Volume per atom and lattice parameter b of crystals of space group Pm that contain silicon

LDA calculations in the unnamed plane-wave code give the volume per atom and lattice parameter b of the 10 crystals of space group Pm that contain silicon listed here. The formula alone fixes the mean atomic mass, so it is not a result of the calculations.

<table>
<tr><th>crystal</th><th>mean atomic mass (u)</th><th>volume per atom (Å³)</th><th>b (Å)</th></tr>
<tr><td>HfSi2GeSn2N8</td><td>47</td><td>13.3</td><td>3.1503</td></tr>
<tr><td>CoPdSiGe</td><td>67</td><td>13.2</td><td>3.2775</td></tr>
<tr><td>Ni4Si3Ge</td><td>49</td><td>11.8</td><td>3.3647</td></tr>
<tr><td>NiPdSiGe</td><td>66</td><td>13.5</td><td>3.3960</td></tr>
<tr><td>PdIrSiGe</td><td>100</td><td>14.7</td><td>3.5247</td></tr>
<tr><td>Zr4W3MoSi8</td><td>77</td><td>15.3</td><td>3.6993</td></tr>
<tr><td>Ti3IrSi4</td><td>56</td><td>13.8</td><td>3.7363</td></tr>
<tr><td>Ti4W3MoSi8</td><td>66</td><td>13.9</td><td>3.9023</td></tr>
<tr><td>Hf4W3MoSi8</td><td>99</td><td>15.0</td><td>3.9207</td></tr>
<tr><td>ZrSiGe4Sn2</td><td>81</td><td>25.9</td><td>4.0989</td></tr>
</table>

At 4.0989 Å, the lattice parameter b of ZrSiGe4Sn2 is the largest in the table. At 3.1503 Å, that of HfSi2GeSn2N8 is the smallest. The volume per atom mostly rises with the lattice parameter b: a larger lattice parameter b tends to mean a larger volume per atom. Compare Ni4Si3Ge with HfSi2GeSn2N8: lattice parameter b 3.3647 Å against 3.1503 Å, volume per atom 11.8 Å³ against 13.3 Å³. The lattice parameter b of Ni4Si3Ge is larger, and still its volume per atom is smaller.

Such calculations leave open whether all of these crystals can be made. Several exist only on paper.